**Films that contain antimony: surface energy, work function and band gap**

We report here the surface energy, work function and band gap of 11 films that contain antimony, each calculated with LDA in Quantum ESPRESSO.

| crystal | crystal structure | film | surface energy (J/m²) | work function (eV) | band gap (eV) |
|---|---|---|---|---|---|
| CoAgSb2(10-10) | P-3m1 | 13.9 Å | 0.933 | 4.734 | 0.0 |
| Ga3SbAsP(100) | Imm2 | 6.0 Å | 0.801 | 4.903 | 0.0 |
| AlSb(110) | zinc blende | 6.5 Å | 0.736 | 5.151 | 0.0 |
| Ga2SbP(11-20) | R3m | 6.1 Å | 0.719 | 5.098 | 0.0 |
| CrSb(10-10) | NiAs type | 10.1 Å | 1.332 | 5.002 | 0.0 |
| PdSb(10-10) | NiAs type | 10.6 Å | 0.981 | 4.786 | 0.0 |
| SnPbSb2(11-20) | P-6m2 | 10.3 Å | 0.399 | 4.680 | 0.0 |
| MnNi2Sb(110) | Heusler | 8.3 Å | 1.264 | 4.689 | 0.0 |
| MnSiSb2(11-20) | P3m1 | 5.9 Å | 0.275 | 4.685 | 0.0 |
| LaAuSb2(100) | P4/nmm | 6.6 Å | 0.982 | 4.187 | 0.0 |
| IrSbS(100) | Pmn2_1 | 5.8 Å | 1.700 | 5.117 | 0.0 |

Within this set, the surface energy shows no evident dependence on the work function. The surface energy ranges from 0.275 J/m² for MnSiSb2(11-20) to 1.700 J/m² for IrSbS(100).